We calculate the density and volume per atom of 10 crystals of space group P3m1 that contain oxygen. We use rigid-ion Morse and run the calculations in LAMMPS. The table below shows the results. The formula fixes the mean atomic mass. The calculations do not produce it.

<table>
<tr><th>crystal</th><th>density (g/cm³)</th><th>mean atomic mass (u)</th><th>volume per atom (Å³)</th></tr>
<tr><td>CaZn5O6</td><td>5.1</td><td>39</td><td>12.6</td></tr>
<tr><td>MnZnO2</td><td>5.0</td><td>38</td><td>12.7</td></tr>
<tr><td>MgZn3O4</td><td>5.0</td><td>36</td><td>11.7</td></tr>
<tr><td>BaSrCaMgSi2O8</td><td>4.3</td><td>34</td><td>13.2</td></tr>
<tr><td>TiGe3O8</td><td>2.5</td><td>33</td><td>21.4</td></tr>
<tr><td>SiGe3O8</td><td>2.6</td><td>31</td><td>19.8</td></tr>
<tr><td>ZrSi2GeO8</td><td>2.2</td><td>29</td><td>21.5</td></tr>
<tr><td>Si3SnO8</td><td>2.3</td><td>28</td><td>19.6</td></tr>
<tr><td>ZrSi3O8</td><td>2.1</td><td>25</td><td>20.5</td></tr>
<tr><td>LiAlO2</td><td>2.8</td><td>16</td><td>9.7</td></tr>
</table>

LiAlO2 shows the smallest volume per atom, 9.7 Å³. ZrSi2GeO8 shows the largest, 21.5 Å³. The table shows a trend. The density is usually lower in crystals whose volume per atom is larger. LiAlO2 has a volume per atom of 9.7 Å³ and a density of 2.8 g/cm³. MnZnO2 has a larger volume per atom, 12.7 Å³. Its density, 5.0 g/cm³, is nonetheless higher. This pair goes against the trend. Compare the mean atomic masses: 38 u for MnZnO2 and 16 u for LiAlO2. The heavier atoms of MnZnO2 more than make up for its larger volume per atom. That is why MnZnO2 is the denser crystal.